The table below lists the density and mean nearest-neighbour distance of 9 crystals of two elements, as calculated with AM05 in SIESTA 5.4.2. Unlike the other columns, the mean atomic mass is obtained from the formula alone and was not calculated.

| crystal | mean atomic mass (u) | density (g/cm³) | mean nearest-neighbour distance (Å) |
|---|---|---|---|
| BiSb (P2/c) | 165.37 | 8.205 | 2.9738 |
| TaAl2 (fluorite) | 78.30 | 6.585 | 2.6795 |
| HfSi2 (fluorite) | 78.22 | 6.626 | 2.6730 |
| CaGe2 (R-3m) | 61.78 | 4.324 | 2.7272 |
| YN (rock salt) | 51.46 | 5.941 | 2.4319 |
| NaCl (rock salt) | 29.22 | 2.097 | 2.8495 |
| VO2 (rutile) | 27.65 | 4.766 | 1.9054 |
| ScF3 (ReO3 type) | 25.49 | 2.576 | 2.0178 |
| Si3N4 (I-43d) | 20.04 | 3.439 | 1.7521 |

A tendency can be seen in the table: where the density is higher, the mean atomic mass is usually higher too. The trend does not hold for Si3N4 and NaCl: although Si3N4 has the higher density of the two (3.439 g/cm³ against 2.097 g/cm³), its mean atomic mass of 20.04 u is lower than the 29.22 u of NaCl.

For NaCl, the volume per atom is 23.137 Å³, whereas for Si3N4 it is 9.677 Å³. This difference is large enough that NaCl is the less dense crystal, even though its atoms are heavier on average. At one end of the range lies BiSb, whose density of 8.205 g/cm³ is the highest in the table. At the other end lies NaCl, with 2.097 g/cm³.